The outward shift of the neighbours, maximum shift of a host atom and defect formation energy in this table belong to 7 point defects in crystals that contain tellurium and result from calculations with PET-OMAD-S in UPET.

```
crystal     crystal structure                                                                                    defect  mean outward shift of neighbours (Å)  max. shift of a host atom (Å)  defect formation energy (eV)
PtTeSe                   P3m1                                                       Se-on-Te antisite, cell of 27 atoms                                -0.031                           0.04                          0.01
CdSn2Te3                P-3m1                                                       Sn-on-Cd antisite, cell of 24 atoms                                 0.066                           0.07                          0.00
GeSn4Te4Se                R3m                                         Ge-on-Sn antisite (site 4 of 4), cell of 30 atoms                                -0.101                           0.12                          0.44
Cd4TeSe2S                  Pm  Te-on-Se antisite (site 2 of 2), −1% biaxial strain in the (001) plane, cell of 32 atoms                                 0.135                           0.15                          0.52
Re3MoTe4S4                R3m                                                        S-on-Re antisite, cell of 48 atoms                                -0.089                           0.23                          2.69
Pt2TeSe3                    –                                                       Te vacancy, sheet, cell of 23 atoms                                -0.045                           0.26                          1.91
CdHgTeSe                  R3m                                                       Hg-on-Se antisite, cell of 28 atoms                                 0.281                           0.34                          2.32
```

In general, a larger maximum shift of a host atom goes with a higher defect formation energy in this table. The tendency breaks for the Sn-on-Cd antisite in CdSn2Te3 and the Se-on-Te antisite in PtTeSe. With 0.07 Å against 0.04 Å, the maximum shift of a host atom of the Sn-on-Cd antisite in CdSn2Te3 is larger, yet its defect formation energy (0.00 eV) is lower than that of the Se-on-Te antisite in PtTeSe (0.01 eV). The Hg-on-Se antisite in CdHgTeSe has the largest maximum shift of a host atom in the table, 0.34 Å, and the Se-on-Te antisite in PtTeSe has the smallest, 0.04 Å.

We treat the defects as neutral and take the pure elements as the source and sink for added or removed atoms.